## Lattice parameter b and lattice parameter a of crystals of space group Ima2 that contain antimony

Using PBEsol in VASP, we obtained the lattice parameter b and lattice parameter a of 10 crystals of space group Ima2 that contain antimony. The table shows them.

```
crystal     b (Å)  a (Å)
GaInSb2      8.95  8.941
InAlSb2      8.97  8.966
GaAlSb2      8.69  8.685
AlInSbAs     8.65  8.630
Al2SbP       8.24  8.218
Al3BSbAs3    7.92  7.869
GaInSbAs     8.61  8.604
Al2SbAs      8.39  8.378
Al3GaSbAs3   8.20  8.197
Al3InSbAs3   8.33  8.346
```

Lattice parameter b and lattice parameter a put the crystals in the same order throughout. The mean lattice parameter a is 8.697 Å among the 5 crystals that contain indium and 8.269 Å among the remaining ones.